## Computed minimum direct gaps of crystals that contain tellurium

I ran HSE06 calculations in VASP for 10 crystals that contain tellurium, and the table gives their minimum direct gaps. The crystal structures used here had been relaxed beforehand with r2SCAN. I did not calculate the mean atomic mass. It comes directly from the chemical formula.

| crystal | minimum direct gap (eV) | mean atomic mass (u) |
|---|---|---|
| BeTe (zinc blende) | 4.50 | 68.31 |
| Mg2TeSe (P-4m2) | 2.81 | 63.80 |
| Mg2TeSe (P3m1) | 2.63 | 63.80 |
| LaYCu2Te2O2 (P4mm) | 2.41 | 80.26 |
| Na2Cu2TeSe (P4mm) | 1.26 | 63.27 |
| Zn3CdTe2Se2 (P3m1) | 0.87 | 90.21 |
| Cd4Hg2Te4SeS (C2) | 0.84 | 122.69 |
| Pb4TeSe3 (Cmmm) | 0.68 | 149.16 |
| Mg4Hg2TeSe5 (P3m1) | 0.58 | 85.07 |
| BaZrTe3 (Pnma) | 0.36 | 122.27 |

Where the minimum direct gap is larger, the mean atomic mass is mostly lower. An exception to this is BeTe. Its minimum direct gap (4.50 eV) is larger than that of Na2Cu2TeSe (1.26 eV), yet its mean atomic mass (68.31 u) is higher than the 63.27 u of Na2Cu2TeSe. The minimum direct gap is largest for BeTe (4.50 eV) and smallest for BaZrTe3 (0.36 eV).